The shear modulus and mean nearest-neighbour distance of crystals that contain arsenic

Using VASP with PBE, the shear modulus and mean nearest-neighbour distance were computed for 8 crystals that contain arsenic. The table below summarises the results.

| crystal | structure | shear modulus (GPa) | mean nearest-neighbour distance (Å) |
|---|---|---|---|
| MgHfAs2 | I-42d | 12.4 | 2.61 |
| Li2AgAs | Cmcm | 14.0 | 2.62 |
| AlGaIn2As2P2 | Pmm2 | 35.0 | 2.48 |
| Ga4SbAs2P | Cm | 38.6 | 2.46 |
| Al4Ga2SbAs4P | C222 | 38.8 | 2.47 |
| Al2InAsP2 | Cm | 39.0 | 2.44 |
| LaScAs2O8 | I-4m2 | 39.3 | 1.83 |
| CaAs2O6 | P-31m | 63.4 | 1.93 |

Crystals with a larger mean nearest-neighbour distance tended to have a lower shear modulus. This tendency did not hold for Li2AgAs and MgHfAs2. Although Li2AgAs had the larger mean nearest-neighbour distance (2.62 Å against 2.61 Å), its shear modulus of 14.0 GPa was higher than the 12.4 GPa of MgHfAs2. Of the crystals in the table, Li2AgAs had the largest mean nearest-neighbour distance, at 2.62 Å, and LaScAs2O8 the smallest, at 1.83 Å.